# Crystals that contain selenium: formation energy and volume per atom

Calculated formation energy and volume per atom of 9 crystals that contain selenium. Method PBE, program SIESTA. The mean atomic mass is not calculated but taken from the formula.

| crystal | structure | mean atomic mass (u) | formation energy (eV/atom) | volume per atom (Å³) |
|---|---|---|---|---|
| Ge4SeS7 | R3m | 49.49 | -0.280 | 20.89 |
| Zn7Se3S4 | R3m | 58.77 | -0.799 | 21.47 |
| Zn2SeS | Ima2 | 60.45 | -0.784 | 21.72 |
| GaCuSe2 | I-42d | 72.80 | -0.441 | 23.36 |
| SrLi2TaNbSe7 | Cmmm | 77.35 | -0.945 | 23.69 |
| LiSbSe2 | I4_1/amd | 71.66 | -0.672 | 24.08 |
| In3Au5Se4 | C2/m | 137.10 | 0.011 | 27.34 |
| Mn4Te2SeS | R3m | 73.25 | -0.218 | 27.74 |
| TaVSe5 | Cmmm | 89.54 | -0.191 | 37.93 |

On the whole, the larger the volume per atom, the higher the mean atomic mass. LiSbSe2 and GaCuSe2 go against this. LiSbSe2 has the larger volume per atom (24.08 Å³ against 23.36 Å³) but a lower mean atomic mass (71.66 u against 72.80 u). For In3Au5Se4 and Mn4Te2SeS, volume per atom is nearly equal at 27.34 Å³ and 27.74 Å³, yet mean atomic mass is 137.10 u and 73.25 u.